# Table of mean nearest-neighbour distance and maximum atomic spin moment for single layers

I computed the mean nearest-neighbour distance and maximum atomic spin moment of 8 single layers at the PBE level with VASP 6.6.1, and the table below summarizes the values.

| crystal | mean nearest-neighbour distance (Å) | max. spin moment of an atom (μB) |
|---|---|---|
| CuF2 | 1.9303 | 0.698 |
| CdNi3O4 | 1.9200 | 1.073 |
| NiPS3 | 2.1344 | 1.230 |
| MgTiP2S6 | 2.1667 | 1.270 |
| FeTe | 2.5676 | 1.943 |
| FeI2 | 2.8252 | 3.399 |
| Mn2SbPSe6 | 2.4394 | 3.767 |
| VMn2PS6 | 2.2128 | 3.981 |

VMn2PS6 has the largest maximum atomic spin moment in the table, at 3.981 μB, while the smallest maximum atomic spin moment, 0.698 μB, belongs to CuF2. There is a general tendency for the mean nearest-neighbour distance to be larger when the maximum atomic spin moment is larger. The tendency does not hold for VMn2PS6 and FeTe. The maximum atomic spin moment of VMn2PS6 is larger (3.981 μB, against 1.943 μB for FeTe). Its mean nearest-neighbour distance is smaller (2.2128 Å, against 2.5676 Å).